### Calculated distance to the site's neighbours and density of states near the Fermi level of point defects in crystals that contain silicon

For 10 point defects in crystals that contain silicon, we calculated the distance to the site's neighbours and density of states near the Fermi level with PBEsol, using GPAW 26.7.0. The results are collected in the table below.

| crystal | crystal structure | defect | mean distance to neighbours (Å) | DOS within 0.4 eV of the Fermi level (states/eV per atom) |
|---|---|---|---|---|
| LaCeFe2Si2 | P4mm | Sr-doped, cell of 24 atoms | 3.188 | 1.375 |
| Zr2Si | I4/mcm | Ge-doped, cell of 24 atoms | 2.785 | 0.569 |
| Ti5Si3 | P6_3/mcm | 8.33% Ge | 2.720 | 0.694 |
| Zr2TiPdSi4 | Pm | 6.25% Ga | 2.689 | 0.570 |
| PdPtSiGe | Pmn2_1 | 12.5% Ga | 2.664 | 0.264 |
| CoNi3Si8 | Cmmm | As-doped, cell of 24 atoms | 2.584 | 0.253 |
| Si7Ge | R-3m | 25% As, +0.8% biaxial strain in the (0001) plane | 2.576 | 0.447 |
| CoIrSi4 | P4/mmm | Au-doped, cell of 24 atoms | 2.548 | 0.281 |
| CoSi2 | R-3m | Pt-doped, −1% biaxial strain in the (111) plane, cell of 24 atoms | 2.441 | 0.316 |
| Si3GeC2 | P3m1 | Sb-doped, cell of 24 atoms | 2.206 | 0.215 |

Sr-doped LaCeFe2Si2 has the highest density of states near the Fermi level in the table, at 1.375 states/eV per atom, and Sb-doped Si3GeC2 has the lowest density of states near the Fermi level, at 0.215 states/eV per atom. On the whole, the density of states near the Fermi level rises with the distance to the site's neighbours. One exception is given by As-doped CoNi3Si8 and Pt-doped CoSi2: the distance to the site's neighbours is larger for As-doped CoNi3Si8 (2.584 Å) than for Pt-doped CoSi2 (2.441 Å), while the density of states near the Fermi level is lower for As-doped CoNi3Si8 (0.253 states/eV per atom) than for Pt-doped CoSi2 (0.316 states/eV per atom). Another case runs against the tendency as well. Although the distance to the site's neighbours of PdPtSiGe with 12.5% Ga (2.664 Å) is larger than that of Si7Ge with 25% As (2.576 Å), the density of states near the Fermi level of PdPtSiGe with 12.5% Ga is lower than that of Si7Ge with 25% As, with 0.264 states/eV per atom against 0.447 states/eV per atom. Of the crystals listed, 3 contain cobalt. Their density of states near the Fermi level averages 0.283 states/eV per atom, against 0.591 states/eV per atom for the remaining ones.